This section collects the surface energy and mean nearest-neighbour distance of 8 films with (110) faces that contain tellurium. Every value was obtained from SevenNet-l3i5 calculations carried out in SevenNet.

```
crystal         crystal structure    film  surface energy (J/m²)  mean nearest-neighbour distance (Å)
KNaLi2Te2(110)               Pmma   4.6 Å                  0.254                                2.831
BeTe(110)             zinc blende   9.9 Å                  0.364                                2.397
SnPbTe2(110)               P4/mmm   9.5 Å                  0.200                                3.162
PbTe(110)               rock salt  13.7 Å                  0.257                                3.108
InCuTe2(110)                I-42d   8.9 Å                  0.260                                2.623
HfReTe2S2(110)               Imm2   5.3 Å                  0.347                                2.515
LaTe(110)               rock salt  11.3 Å                  0.560                                3.191
ZnTe(110)             zinc blende   8.7 Å                  0.217                                2.625
```

Here the mean nearest-neighbour distance varies without any evident dependence on the surface energy.